### Calculated band gaps of crystals with the half-Heusler structure

Calculations with LDA in GPAW 26.7.0 give the band gaps of the 11 crystals with the half-Heusler structure listed here. Structural relaxation was done beforehand with PBE, a different method from that of the calculations themselves. Unlike the other columns, the mean atomic mass is not calculated but taken from the formula of each crystal.

| crystal | mean atomic mass (u) | band gap (eV) |
|---|---|---|
| MnPtSb | 123.93 | 0.00 |
| MnPtSn | 122.91 | 0.00 |
| ZrCoBi | 119.71 | 0.99 |
| TaFeSb | 119.52 | 0.81 |
| MnPtAs | 108.31 | 0.00 |
| TiPtSi | 90.34 | 0.89 |
| NbFeSb | 90.17 | 0.52 |
| TiCoSb | 76.19 | 1.06 |
| MoSO | 48.00 | 0.00 |
| VCoSi | 45.99 | 0.47 |
| VNiSi | 45.91 | 0.00 |

The mean atomic mass does not follow the band gap in any clear way for these crystals. Of the crystals listed, 3 contain manganese. Their mean band gap is 0.00 eV, while that of the others is 0.59 eV.